## Crystals that contain oxygen: mean nearest-neighbour distance and formation energy

We report calculated mean nearest-neighbour distance and formation energy for 15 crystals that contain oxygen. Calculations used MACE-MPA-0+D3(BJ) in MACE 0.3.16. Mean atomic mass is determined by the formula and was not computed.

```
crystal            mean nearest-neighbour distance (Å)  mean atomic mass (u)  formation energy (eV/atom)
CuSiO3 (Ibam)                                    1.694                    28                      -1.971
Ba2ScTaO6 (Fm-3m)                                2.204                    60                      -3.429
CuH2ClO (Cmcm)                                   1.460                    23                      -0.836
ZrTiO4 (Pmn2_1)                                  1.902                    34                      -3.242
NbAsO4 (Pmn2_1)                                  1.864                    39                      -2.011
KScTi2O6 (Amm2)                                  1.974                    28                      -3.092
Sr4As2O (I4/mmm)                                 2.713                    74                      -1.715
BaSrCu4O4 (I-4m2)                                1.982                    54                      -1.437
TaAlO4 (Cmc2_1)                                  1.845                    45                      -2.902
ZrSiO4 (R-3m)                                    1.944                    31                      -2.688
Nb2SbAsO8 (Pm)                                   1.898                    43                      -2.084
HfSiGe2O8 (Cmmm)                                 1.865                    40                      -2.532
BaSrZrSnO6 (Pmmm)                                2.242                    53                      -2.962
InCu3O2 (P2)                                     1.933                    56                      -0.453
NaTlO2 (R-3m)                                    2.355                    65                      -1.308
```

The largest mean nearest-neighbour distance is found for Sr4As2O, the smallest mean nearest-neighbour distance for CuH2ClO. The data show a general trend of mean nearest-neighbour distance rising with mean atomic mass. Compared with KScTi2O6, TaAlO4 has a higher mean atomic mass (45 u against 28 u), while its mean nearest-neighbour distance is smaller (1.845 Å against 1.974 Å).